# Calculated distance to the site's neighbours and maximum gap near the Fermi level of niobium-doped crystals

The table lists distance to the site's neighbours and maximum gap near the Fermi level for 10 niobium-doped crystals, calculated with r2SCAN+rVV10 in the unnamed plane-wave code.

```
crystal  crystal structure                             defect  mean distance to neighbours (Å)  max. gap near the Fermi level (eV)
InSe                   R3m         Nb-doped, cell of 28 atoms                           2.6748                                0.25
SiGe           zinc blende         Nb-doped, cell of 54 atoms                           2.5210                                0.23
ZnGeAs2              I-42d         Nb-doped, cell of 40 atoms                           2.4966                                0.60
TiSn3S8               R-3m         Nb-doped, cell of 48 atoms                           2.4831                                0.71
WMoS4                P-3m1         Nb-doped, cell of 36 atoms                           2.4442                                0.44
WS2               P6_3/mmc         Nb-doped, cell of 24 atoms                           2.4394                                0.68
Ag2WSe4                  –  Nb-doped, sheet, cell of 28 atoms                           2.4364                                1.22
Y2O3                  C2/m         Nb-doped, cell of 30 atoms                           2.2976                                3.12
Bi2SeO2             I4/mmm         Nb-doped, cell of 25 atoms                           2.1052                                0.92
Si2N2O              Cmc2_1         Nb-doped, cell of 40 atoms                           1.9621                                2.72
```

Crystals with a larger maximum gap near the Fermi level tend to have a smaller distance to the site's neighbours. An exception: Nb-doped InSe has a larger maximum gap near the Fermi level than Nb-doped SiGe (0.25 eV against 0.23 eV), yet its distance to the site's neighbours is larger (2.6748 Å against 2.5210 Å). Crystals that contain oxygen (3 in the table) average 2.1216 Å in distance to the site's neighbours, while the others average 2.4994 Å.